The table below lists the volume per atom and density of 17 crystals of space group Cm, as calculated with PET-OMat-S in UPET.

```
crystal	volume per atom (Å³)	density (g/cm³)
Si9Sn	21.66	2.85
Al4SbP3	22.90	2.92
GaB2PN2	13.43	3.10
AlGaIn3P5	24.02	4.12
AlGa3P2N2	15.71	4.31
Ga2AsP	22.29	4.57
Si2Ge5Sn	24.25	4.61
Y2Sc3AlN6	12.29	4.77
Sc5AlInN7	11.34	4.86
Zn3Te2S	26.23	5.10
Zn7Hg2Te6S3	27.81	5.71
CrW3O12	14.15	5.84
La2Ga11In	21.38	6.43
ZnCdPb3Se5	27.37	7.25
FeCoB	8.85	7.86
NbPdW2Si5	14.49	9.01
TaWN2	12.54	13.00
```

The volume per atom ranges from 8.85 Å³ for FeCoB to 27.81 Å³ for Zn7Hg2Te6S3. In this table, the volume per atom and the density show no clear relation to each other.

For any crystal, the density is obtained by dividing the mean atomic mass by the volume per atom. Expressed in u and Å³, this ratio must be multiplied by 1.6605 to give g/cm³. If we separate the 3 crystals that contain zinc from the rest, we find a mean volume per atom of 27.14 Å³ for them and of 17.09 Å³ for the others.